This table holds calculated density of states near the Fermi level, elastic constant C33, elastic constant C12 and elastic constant C11 of 8 crystals of space group I4/mmm. Method: r2SCAN, program: unnamed code.

| crystal | DOS within 0.2 eV of the Fermi level (states/eV per atom) | C33 (GPa) | C12 (GPa) | C11 (GPa) |
|---|---|---|---|---|
| Ba2Fe2H2Se2O | 0.236 | 65 | 59.7 | 116 |
| YAg2B2C | 0.244 | 251 | 127.2 | 204 |
| Zn2AlCu5 | 0.260 | 157 | 111.6 | 179 |
| Mg | 0.389 | 53 | 42.7 | 34 |
| HfTaGe | 0.405 | 335 | 173.6 | 218 |
| Al2Co | 0.471 | 224 | 168.2 | 190 |
| Nb2W2C3 | 0.479 | 549 | 140.9 | 652 |
| TaNbGe | 0.511 | 372 | 188.2 | 214 |

- Where the elastic constant C12 is higher, the density of states near the Fermi level is usually higher too.
- The trend fails for YAg2B2C against Mg. Elastic constant C12: 127.2 GPa and 42.7 GPa. Density of states near the Fermi level: 0.244 states/eV per atom and 0.389 states/eV per atom. So YAg2B2C has the higher elastic constant C12, yet its density of states near the Fermi level is lower.
- A further exception: HfTaGe has a higher elastic constant C12 than Nb2W2C3, 173.6 GPa against 140.9 GPa, but its density of states near the Fermi level is lower, 0.405 states/eV per atom against 0.479 states/eV per atom.
- The density of states near the Fermi level is highest for TaNbGe, at 0.511 states/eV per atom, and lowest for Ba2Fe2H2Se2O, at 0.236 states/eV per atom.